## Table of formation energy, minimum direct gap and volume per atom for crystals that contain aluminium

Using VASP 6.6.1 and PBE, we calculated the formation energy, minimum direct gap and volume per atom for 10 crystals that contain aluminium, and the table shows the results.

<table>
<tr><th>crystal</th><th>structure</th><th>formation energy (eV/atom)</th><th>minimum direct gap (eV)</th><th>volume per atom (Å³)</th></tr>
<tr><td>LiTi2AlO6</td><td>P4/mmm</td><td>-2.245</td><td>0.94</td><td>11.12</td></tr>
<tr><td>Al2In2AsP3</td><td>Amm2</td><td>-0.394</td><td>1.21</td><td>24.12</td></tr>
<tr><td>Rb6AlTlO6</td><td>Cm</td><td>-1.491</td><td>1.37</td><td>22.23</td></tr>
<tr><td>YAlIn2N4</td><td>I-42m</td><td>-0.626</td><td>1.37</td><td>14.98</td></tr>
<tr><td>YAl2N3</td><td>P-3m1</td><td>-1.153</td><td>1.47</td><td>10.52</td></tr>
<tr><td>Al5As4P</td><td>I-4m2</td><td>-0.511</td><td>1.59</td><td>22.98</td></tr>
<tr><td>Li2Al3CuO6</td><td>C2/m</td><td>-2.395</td><td>2.68</td><td>9.32</td></tr>
<tr><td>Sc5Al3N8</td><td>P3m1</td><td>-1.491</td><td>3.01</td><td>13.04</td></tr>
<tr><td>ScNb2AlO8</td><td>Cm</td><td>-2.967</td><td>3.64</td><td>13.04</td></tr>
<tr><td>LiMgAlF6</td><td>P-31c</td><td>-3.424</td><td>7.57</td><td>10.23</td></tr>
</table>

Of all the crystals here, Al2In2AsP3 has the highest formation energy (-0.394 eV/atom) and LiMgAlF6 the lowest (-3.424 eV/atom). Look down the table and a trend appears: crystals whose volume per atom is larger usually have a formation energy that is higher. The trend does not hold for ScNb2AlO8 and YAl2N3. With 13.04 Å³ against 10.52 Å³, ScNb2AlO8 is the one whose volume per atom is larger, but its formation energy is lower (-2.967 eV/atom against -1.153 eV/atom). The 3 crystals that contain lithium have a mean formation energy of -2.688 eV/atom, compared with -1.233 eV/atom for the rest.